**Band gaps, calculated for crystals of space group I-4**

Using PBE in the unnamed code, the band gaps were calculated for 10 crystals of space group I-4, and the results are tabulated below. The mean atomic mass is not a calculated result but follows from the formula.

| crystal | band gap (eV) | mean atomic mass (u) |
|---|---|---|
| Ag2HgSiSe4 | 0.3 | 95.04 |
| BeCu2GeSe4 | 0.2 | 65.58 |
| P4C | 0.4 | 27.18 |
| Ga6H | 0.0 | 59.91 |
| MgIn2O4 | 1.4 | 45.42 |
| Ge4N3 | 0.0 | 47.51 |
| ZnRu2Te4 | 0.0 | 111.13 |
| ZnCu2GeS4 | 0.5 | 49.17 |
| Ga2CoS4 | 0.6 | 46.66 |
| MgAlPS4 | 0.8 | 30.07 |

Where the band gap is larger, the mean atomic mass is mostly lower. For Ag2HgSiSe4 and Ge4N3 the order is different: Ag2HgSiSe4 has the larger band gap (0.3 eV versus 0.0 eV), while its mean atomic mass (95.04 u) is higher than that of Ge4N3 (47.51 u). A further exception is MgIn2O4 against P4C. MgIn2O4 has the larger band gap (1.4 eV against 0.4 eV), yet its mean atomic mass, at 45.42 u, is higher than the 27.18 u of P4C.

Measured band gaps are usually larger than those calculated with PBE.